Minimum direct gap and mean nearest-neighbour distance in a set of films with (0001) faces

Here are 15 films with (0001) faces. For each one the table gives the minimum direct gap and mean nearest-neighbour distance. These are calculated values, from PBEsol runs in VASP 6.6.1.

```
crystal          crystal structure                     film  minimum direct gap (eV)  mean nearest-neighbour distance (Å)
Te(0001)                         –  12 Å, Te at the surface                      0.5                                3.048
Na3P(0001)                P6_3/mmc                    8.8 Å                      0.5                                2.884
CaMg2Sb2(0001)               P-3m1                    7.5 Å                      1.6                                2.856
LaCl3(0001)                 P6_3/m                    4.3 Å                      4.8                                2.772
Li3Bi(0001)               P6_3/mmc                    4.2 Å                      0.9                                2.662
Y2O3(0001)                   P-3m1                    5.8 Å                      4.1                                2.265
GaP(0001)                     R-3m                    6.4 Å                      2.1                                2.245
In2O3(0001)                   R-3c                    7.2 Å                      1.6                                2.068
SnO2(0001)                  P3_121                    8.3 Å                      1.8                                1.957
SrMgTi2O6(0001)                  –   9 Å, Sr at the surface                      2.6                                1.939
InCu3O2(0001)                 R-3m                    6.5 Å                      0.9                                1.915
Y2Al8O15(0001)                   –   11 Å, Y at the surface                      0.8                                1.858
Al8In2O15(0001)                  –  11 Å, In at the surface                      2.1                                1.844
AlCoO3(0001)                   R-3                   17.1 Å                      0.7                                1.838
SiO2(0001)                  P3_221                    7.3 Å                      3.6                                1.589
```

Sorting by mean nearest-neighbour distance does not sort by minimum direct gap. In this set they seem unrelated. Y2O3(0001) has a mean nearest-neighbour distance of 2.265 Å, and GaP(0001) one of 2.245 Å. That is nearly the same. Yet the minimum direct gap is 4.1 eV for Y2O3(0001) and 2.1 eV for GaP(0001).